### Computed density of states near the Fermi level and defect formation energy for point defects in crystals that contain selenium

The 12 point defects in crystals that contain selenium in the table were treated with PBE in CP2K, and their density of states near the Fermi level and defect formation energy are given as calculated.

```
crystal     crystal structure                                             defect  DOS within 0.4 eV of the Fermi level (states/eV per atom)  defect formation energy (eV)
TaMoSe4                     –                Ta vacancy, sheet, cell of 35 atoms                                                       0.40                          5.20
Nb2Se3                 P2_1/m                  Se interstitial, cell of 31 atoms                                                       0.44                          3.34
PtTeSe                      –  Te vacancy (site 1 of 3), sheet, cell of 35 atoms                                                       0.27                          2.14
LaSe                rock salt                   C interstitial, cell of 33 atoms                                                       0.45                          2.03
YPbPSe                 P4/mmm                   Y interstitial, cell of 33 atoms                                                       0.23                          2.03
Ti5TlSe8                 C2/m                  Tl interstitial, cell of 29 atoms                                                       0.67                          2.01
Pt3Te5Se                   R3         Te vacancy (site 2 of 3), cell of 35 atoms                                                       0.39                          1.57
CdPd5Se                P4/mmm                Se-on-Cd antisite, cell of 28 atoms                                                       0.50                          1.57
TaSn2Se3S3                  –  Se vacancy (site 1 of 3), sheet, cell of 26 atoms                                                       0.24                          1.11
TiSe                     Pnma                       Ti vacancy, cell of 31 atoms                                                       0.73                          1.07
PdSe2                    Pa-3                       Pd vacancy, cell of 23 atoms                                                       0.58                          0.72
CdSe                rock salt                   H interstitial, cell of 33 atoms                                                       0.07                          0.71
```

The Ti vacancy in TiSe has the highest density of states near the Fermi level in the table, at 0.73 states/eV per atom, and the H interstitial in CdSe the lowest, at 0.07 states/eV per atom. Between the density of states near the Fermi level and the defect formation energy of these crystals there is no clear connection.

The defects are neutral, and their energies refer to atoms exchanged with the pure elements.